## Data for crystals of space group C2/c: calculated formation energy, band gap and density

We calculated the formation energy, band gap and density of 7 crystals of space group C2/c with r2SCAN. The calculations were run in the unnamed plane-wave code, and the results are collected in the table below.

| crystal | formation energy (eV/atom) | band gap (eV) | density (g/cm³) |
|---|---|---|---|
| BaTiS4 | −1.55 | 1.60 | 3.1 |
| CaO2 | −2.16 | 3.71 | 3.2 |
| Sc3GaN4 | −1.65 | 1.09 | 5.0 |
| Sc3InN4 | −1.60 | 1.45 | 5.4 |
| YScGaN3 | −1.31 | 1.36 | 5.7 |
| Mn5C2 | 0.20 | 0.00 | 8.1 |
| AuSb4 | 0.10 | 0.00 | 8.2 |

Broadly, the density moves against the band gap: a larger band gap mostly goes with a lower density. Compare CaO2 with BaTiS4: the band gap of CaO2 is larger (3.71 eV against 1.60 eV), while its density is higher (3.2 g/cm³ against 3.1 g/cm³). This runs against the tendency. The highest density in the table belongs to AuSb4 (8.2 g/cm³). The lowest density belongs to BaTiS4 (3.1 g/cm³).